# Log entry: density of states near the Fermi level and surface energy of films that contain silver

For 9 films that contain silver we now have density of states near the Fermi level and surface energy, calculated at the PBEsol level in GPAW 26.7.0. They are all in the table.

| crystal | crystal structure | film | DOS within 0.2 eV of the Fermi level (states/eV per atom) | surface energy (J/m²) |
|---|---|---|---|---|
| CuAg2Sn(010) | P2_1/m | 9.1 Å | 0.260 | 0.8 |
| Ag5Au4(110) | I4/mmm | 18.3 Å | 0.258 | 1.1 |
| CdAgSb(110) | half-Heusler | 4.6 Å | 0.204 | 0.6 |
| CaZnAg(001) | C2/m | 15.9 Å | 0.518 | 0.7 |
| Ag2Pd3Sn(010) | C2/m | 6.2 Å | 0.436 | 1.3 |
| Al2CoAg(110) | P4mm | 6.8 Å | 0.585 | 1.2 |
| Hf4CuAg(100) | C2/m | 5.7 Å | 2.395 | 2.8 |
| CoAg(11-20) | WC type | 4.0 Å | 0.988 | 1.5 |
| Zr2Ag(001) | I4/mmm | 11.9 Å | 1.359 | 2.5 |

There is a general tendency for a higher surface energy to come with a higher density of states near the Fermi level. Compare Ag5Au4(110) with CaZnAg(001): surface energy is 1.1 J/m² and 0.7 J/m², density of states near the Fermi level is 0.258 states/eV per atom and 0.518 states/eV per atom. So Ag5Au4(110) has the higher surface energy but the lower density of states near the Fermi level. Of all crystals in the table, Hf4CuAg(100) has the highest density of states near the Fermi level (2.395 states/eV per atom) and CdAgSb(110) the lowest density of states near the Fermi level (0.204 states/eV per atom).